For this part of the report, 12 point defects in crystals that contain cobalt were calculated with PBEsol in VASP, and their distance to the site's neighbours, density of states near the Fermi level and change in volume per atom are given in the table.

<table>
<tr><th>crystal</th><th>crystal structure</th><th>defect</th><th>mean distance to neighbours (Å)</th><th>DOS within 0.4 eV of the Fermi level (states/eV per atom)</th><th>change in volume (%)</th></tr>
<tr><td>CoNiSi4</td><td>P4/mmm</td><td>12.5% Ge</td><td>2.558</td><td>0.208</td><td>2.135</td></tr>
<tr><td>ZrCo2Si2</td><td>I4/mmm</td><td>Al-doped, cell of 25 atoms</td><td>2.301</td><td>0.576</td><td>1.004</td></tr>
<tr><td>Zn2Co3</td><td>P3m1</td><td>5.56% Al</td><td>2.546</td><td>0.894</td><td>0.845</td></tr>
<tr><td>HfCo2Si2</td><td>I4/mmm</td><td>As-doped, cell of 25 atoms</td><td>2.283</td><td>0.565</td><td>0.678</td></tr>
<tr><td>TiNbCo4</td><td>F-43m</td><td>Sc-doped, cell of 24 atoms</td><td>2.799</td><td>1.406</td><td>0.564</td></tr>
<tr><td>Co7Rh3</td><td>P3m1</td><td>4.76% Fe</td><td>2.508</td><td>1.209</td><td>0.341</td></tr>
<tr><td>TaCo2</td><td>P6_3/mmc</td><td>4.17% Fe</td><td>2.337</td><td>1.371</td><td>0.115</td></tr>
<tr><td>ScCo2Si2</td><td>I4/mmm</td><td>Ni-doped, cell of 25 atoms</td><td>2.249</td><td>0.578</td><td>0.108</td></tr>
<tr><td>Ti3Co3SiGe2</td><td>P-6</td><td>16.7% As</td><td>2.514</td><td>0.774</td><td>−0.171</td></tr>
<tr><td>Al5Co2</td><td>P6_3/mmc</td><td>Ni-doped, cell of 28 atoms</td><td>2.722</td><td>0.446</td><td>−1.442</td></tr>
<tr><td>TaNbAlCo</td><td>F-43m</td><td>Mn-doped, cell of 32 atoms</td><td>2.554</td><td>1.202</td><td>−1.831</td></tr>
<tr><td>Lu2Al8Co</td><td>P4/mmm</td><td>Nb-doped, cell of 33 atoms</td><td>2.873</td><td>0.334</td><td>−1.938</td></tr>
</table>

Of all the crystals in the table, Sc-doped TiNbCo4 had the highest density of states near the Fermi level (1.406 states/eV per atom), and CoNiSi4 with 12.5% Ge had the lowest density of states near the Fermi level (0.208 states/eV per atom). Across the table, the distance to the site's neighbours did not follow the density of states near the Fermi level in any clear way. Splitting the table into the 5 crystals that contain silicon and the rest gave a mean density of states near the Fermi level of 0.540 states/eV per atom for the first group and 0.980 states/eV per atom for the second.